### Minimum direct gaps of crystals of three elements

I calculated the minimum direct gaps of 9 crystals of three elements with HSE06, using the unnamed code, and collected the results in the following table. The atomic positions and cell shapes came from an earlier relaxation with PBEsol. The column with the mean atomic mass was added from the formulas and was not an output of the calculations.

| crystal | minimum direct gap (eV) | mean atomic mass (u) |
|---|---|---|
| GaCuSe2 (I-42d) | 1.4 | 72.8 |
| ZnCdO2 (R3m) | 1.4 | 52.4 |
| YNiBi (half-Heusler) | 1.4 | 118.9 |
| La2ReO5 (P4/n) | 2.0 | 68.0 |
| HfGeN2 (R3m) | 2.2 | 69.8 |
| Sr2ZnH6 (I4/mmm) | 3.6 | 27.4 |
| ScTaO4 (P2_1) | 4.8 | 48.3 |
| Si3Ge3N8 (P-6) | 4.8 | 29.6 |
| AlBN2 (R3m) | 5.3 | 16.5 |

When the crystals were compared, those with a larger minimum direct gap mostly had a lower mean atomic mass. HfGeN2 and ZnCdO2 went against this. With 2.2 eV, HfGeN2 had a larger minimum direct gap than ZnCdO2, which had 1.4 eV. Even so, the mean atomic mass of HfGeN2, 69.8 u, was higher than that of ZnCdO2, 52.4 u. The 3 crystals that contain nitrogen had a mean minimum direct gap of 4.1 eV, while the mean for the remaining crystals was 2.4 eV.